The table below lists change in volume per atom, distance to the site's neighbours and density of states near the Fermi level for 10 point defects in crystals that contain niobium, all calculated with PBE in SIESTA.

| crystal | crystal structure | defect | change in volume (%) | mean distance to neighbours (Å) | DOS within 0.4 eV of the Fermi level (states/eV per atom) |
|---|---|---|---|---|---|
| Nb3Al | Pm-3n | 25% Zn | −0.3 | 2.919 | 1.310 |
| Nb3RuN4 | P3m1 | 16.7% Sn, −0.75% biaxial strain in the (0001) plane | 7.8 | 2.989 | 0.510 |
| NbMoCN | P3m1 | 25% Sb | 5.9 | 2.338 | 0.451 |
| Nb2N | P-31m | 11.1% B | 1.2 | 2.220 | 0.400 |
| Ti2NbCN2 | Immm | 10% P | 3.7 | 2.359 | 0.392 |
| TiNb2C3 | P-3m1 | 16.7% N | −0.7 | 2.246 | 0.376 |
| Ba2NbFeO6 | P4/mmm | 16.7% N | −2.4 | 2.038 | 0.325 |
| Ba2ZrNbO6 | P4/mmm | 8.33% Cl | 5.4 | 2.511 | 0.266 |
| BaSrNb2O6 | P4/mmm | 16.7% N | 0.0 | 2.020 | 0.197 |
| TiNbPb2O6 | P4/mmm | 8.33% N | 0.3 | 1.965 | 0.160 |

Of all entries, Nb3RuN4 with 16.7% Sn shows the largest distance to the site's neighbours, 2.989 Å, and TiNbPb2O6 with 8.33% N the smallest, 1.965 Å. Mostly, the crystals with a higher density of states near the Fermi level also show a larger distance to the site's neighbours. An exception shows up with Nb2N with 11.1% B, whose density of states near the Fermi level of 0.400 states/eV per atom is higher than that of Ba2ZrNbO6 with 8.33% Cl (0.266 states/eV per atom). Its distance to the site's neighbours, 2.220 Å, is nonetheless smaller than the 2.511 Å of Ba2ZrNbO6 with 8.33% Cl.